# Crystals of space group P4/mmm, calculated c-axis Drude plasma energy and basal-plane product of resistivity and mean free path

For 16 crystals of space group P4/mmm we have calculated the c-axis Drude plasma energy and basal-plane product of resistivity and mean free path with r2SCAN, and the runs were done in the unnamed plane-wave code. The results are tabulated below.

```
crystal,c-axis Drude plasma energy (eV),basal-plane product of resistivity and mean free path (×10⁻¹⁶ Ω m²)
TaMo,5.4,6.9
TiWCN,8.9,6.0
Al3AuRu2,4.2,12.7
NiRu,7.3,4.5
Sc2GaCu,4.6,11.7
La2CuPd,4.6,10.9
InNi2Au,4.2,26.5
TiMoSi4,3.5,12.7
TaNbP2,7.9,5.8
V3W,7.7,4.6
Al2CuPt3,4.5,8.1
TiTaSi2,5.9,8.2
Ru3WSi2,3.6,8.5
CoAuSn4,5.0,16.3
Ta3Nb,8.8,4.5
AgPd2Sn,5.8,8.8
```

Where the c-axis Drude plasma energy is higher, the basal-plane product of resistivity and mean free path is mostly smaller, though not in every case. Compare CoAuSn4 and Ru3WSi2. Although CoAuSn4 has the higher c-axis Drude plasma energy (5.0 eV, with 3.6 eV for Ru3WSi2), its basal-plane product of resistivity and mean free path is larger, at 16.3 ×10⁻¹⁶ Ω m² against 8.5 ×10⁻¹⁶ Ω m².

A further case: TiWCN has a higher c-axis Drude plasma energy than NiRu (8.9 eV as opposed to 7.3 eV), and yet the basal-plane product of resistivity and mean free path of TiWCN, 6.0 ×10⁻¹⁶ Ω m², is larger than that of NiRu, 4.5 ×10⁻¹⁶ Ω m². C-axis Drude plasma energy runs from 3.5 eV for TiMoSi4 up to 8.9 eV for TiWCN.